**Crystals that contain hafnium: longitudinal speed of sound and mean nearest-neighbour distance**

This table holds calculated longitudinal speed of sound and mean nearest-neighbour distance for 16 crystals that contain hafnium. The method was PET-MAD-S 1.6, run in UPET. The mean atomic mass is not a calculated result. It follows directly from the formula.

| crystal | longitudinal speed of sound (km/s) | mean atomic mass (u) | mean nearest-neighbour distance (Å) |
|---|---|---|---|
| HfTiV4H8 (I-4) | 5.685 | 31 | 1.815 |
| HfSi4C5 (Cm) | 8.341 | 35 | 1.903 |
| Hf2TiWO8 (C2/m) | 6.233 | 60 | 1.995 |
| HfTi5C3N3 (Cm) | 8.593 | 41 | 2.125 |
| HfTiCN (Cm) | 6.906 | 63 | 2.179 |
| HfWN2 (Ama2) | 6.242 | 98 | 2.194 |
| ZrHf2WC4 (C2/m) | 6.219 | 85 | 2.251 |
| ZrHf4CN4 (Imm2) | 5.805 | 87 | 2.254 |
| ZrHfCN (P-6m2) | 6.356 | 74 | 2.272 |
| ZrHfN2 (P4/mmm) | 6.131 | 74 | 2.282 |
| Zr5HfN4 (Pm) | 5.908 | 69 | 2.284 |
| Hf2SiC (Pmn2_1) | 5.021 | 99 | 2.358 |
| Hf3Rh3SiGe2 (P-6) | 4.804 | 113 | 2.562 |
| HfRhSi (P-62m) | 5.335 | 103 | 2.563 |
| Hf3Rh3Si2Ge (P-6) | 5.067 | 108 | 2.566 |
| HfTiGe2 (Pmma) | 4.264 | 93 | 2.681 |

Here mean nearest-neighbour distance and longitudinal speed of sound mostly move in opposite directions. A larger mean nearest-neighbour distance usually comes with a lower longitudinal speed of sound. Compare ZrHfCN and HfTiV4H8. ZrHfCN has the larger mean nearest-neighbour distance, 2.272 Å against 1.815 Å. But its longitudinal speed of sound, 6.356 km/s, is higher than the 5.685 km/s of HfTiV4H8.

The longitudinal speed of sound ranges from 4.264 km/s for HfTiGe2 to 8.593 km/s for HfTi5C3N3. Split the table in two. The 3 crystals that contain germanium have a mean longitudinal speed of sound of 4.712 km/s. The others have a mean of 6.367 km/s.